**Crystals that contain germanium: minimum direct gaps**

The values in the table are not measured but calculated: minimum direct gaps for 11 crystals that contain germanium, obtained with HSE06@PBE in GPAW. The structures were not relaxed with the same method: that step was done earlier with PBEsol. The mean atomic mass is not a result of the calculations. It follows directly from the chemical formula.

```
crystal        structure  mean atomic mass (u)  minimum direct gap (eV)
HfGeO4            P2_1/m                    53                      5.9
HfSi2GeO8           Cmm2                    36                      4.6
Li2MoGeO6            R-3                    28                      4.4
Y3Ge6N11            P4bm                    43                      4.2
HfSiGe4N8            R3m                    44                      3.1
TaInGe2O6         P4/mmm                    54                      2.9
Ge3SnS4               Cm                    58                      1.4
Y3GeF5             P-62m                    48                      1.2
Si7Ge9                Pm                    53                      0.8
CsRbGe2I6         P4/mmm                   113                      0.7
Ge3Sn3Te3SeS2         Cm                    92                      0.3
```

In this set, no crystal has a minimum direct gap above that of HfGeO4 (5.9 eV), and none has one below that of Ge3Sn3Te3SeS2 (0.3 eV). On the whole, the mean atomic mass decreases as the minimum direct gap increases. Not every pair follows this. Although HfGeO4 has a larger minimum direct gap than Y3Ge6N11 (5.9 eV against 4.2 eV), its mean atomic mass is higher (53 u against 43 u). Another exception is found when we compare TaInGe2O6 with Y3GeF5. The minimum direct gap of TaInGe2O6 is larger, 2.9 eV against 1.2 eV, but its mean atomic mass is higher: 54 u for TaInGe2O6 and 48 u for Y3GeF5. If we separate the 4 crystals that contain oxygen from the rest, the mean minimum direct gap is 4.5 eV for the first group and 1.7 eV for the second.